## Density and density of states near the Fermi level of crystals that contain boron

Tblite 0.8.0 calculations at the GFN1-xTB level were carried out for 17 crystals that contain boron, and the resulting density and density of states near the Fermi level are tabulated below. The mean atomic mass is not a result of the calculations but follows directly from the formula.

```
crystal,mean atomic mass (u),density (g/cm³),DOS within 0.2 eV of the Fermi level (states/eV per atom)
GaB4As2N3 (R3m),30,4.944,0.02
B4SbN3 (P3m1),26,4.809,0.10
BN (WC type),12,3.385,0.33
AuB3As3 (Pm),65,5.836,0.20
B5As4N (R3m),37,5.187,0.03
AlB4As5 (Fmm2),44,4.641,0.33
GaB3As2N2 (R3m),35,5.156,0.04
InB3P4 (P-4m2),34,3.745,0.05
B3SbP4 (P-4m2),35,4.011,0.21
BP (WC type),21,3.153,0.42
AuB3P3 (Pm),46,4.451,0.21
ScB4P5 (R3m),24,3.011,0.96
AlB3As2N2 (R3m),30,4.469,0.04
AlB4As5 (R3m),44,5.062,0.06
GaB4As5 (R3m),49,5.423,0.08
BP (rock salt),21,3.280,0.38
PdB3P3 (Amm2),33,3.349,0.10
```

The highest density of states near the Fermi level in the table is found for ScB4P5 (0.96 states/eV per atom), the lowest for GaB4As2N3 (0.02 states/eV per atom). The density of states near the Fermi level is mostly lower where the density is higher. An exception is formed by AuB3As3 and AlB3As2N2: the density of AuB3As3 (5.836 g/cm³) is higher than that of AlB3As2N2 (4.469 g/cm³), yet its density of states near the Fermi level (0.20 states/eV per atom) is higher than that of AlB3As2N2 (0.04 states/eV per atom). A mean density of states near the Fermi level of 0.33 states/eV per atom is found for the 7 crystals that contain phosphorus, compared with 0.12 states/eV per atom for the remainder. It cannot be concluded from calculations of this kind that all of these crystals can be made. Some exist only on paper.